Maximum atomic spin moment and maximum gap near the Fermi level computed for point defects in crystals that contain selenium

We used VASP with r2SCAN+D3(BJ) to calculate the maximum atomic spin moment and maximum gap near the Fermi level of 9 point defects in crystals that contain selenium, and the table summarizes what came out.

```
crystal    crystal structure                                                      defect  max. spin moment of an atom (μB)  max. gap near the Fermi level (eV)
Al4Se3S                 P3m1                                  Cd-doped, cell of 32 atoms                               0.1                                 1.1
Al3Ga5Se8               P3m1                                  Cd-doped, cell of 64 atoms                               0.1                                 1.0
InBi3Se6                  Cm                                  Hf-doped, cell of 30 atoms                               0.1                                 0.7
WMoSe4                  Pmmn                                                    6.25% Bi                               0.1                                 0.7
AlPSe4                  I222                                Al vacancy, cell of 35 atoms                               0.2                                 1.4
Ga2SeS                 P-6m2  S-on-Ga antisite (next to 1 Ga and 3 Se), cell of 32 atoms                               0.3                                 0.6
Sb2Te2Se                 R3m                                  Ti-doped, cell of 35 atoms                               0.8                                 0.4
InSe                P6_3/mmc                                  Ta-doped, cell of 32 atoms                               1.2                                 0.3
GaSe                   P-6m2                                  Co-doped, cell of 32 atoms                               2.0                                 0.3
```

There is a general tendency for the maximum gap near the Fermi level to be smaller where the maximum atomic spin moment is larger. The Al vacancy in AlPSe4 and Hf-doped InBi3Se6 run against this tendency. Although the maximum atomic spin moment of the Al vacancy in AlPSe4 is larger, 0.2 μB as against 0.1 μB, its maximum gap near the Fermi level (1.4 eV) is larger than that of Hf-doped InBi3Se6 (0.7 eV).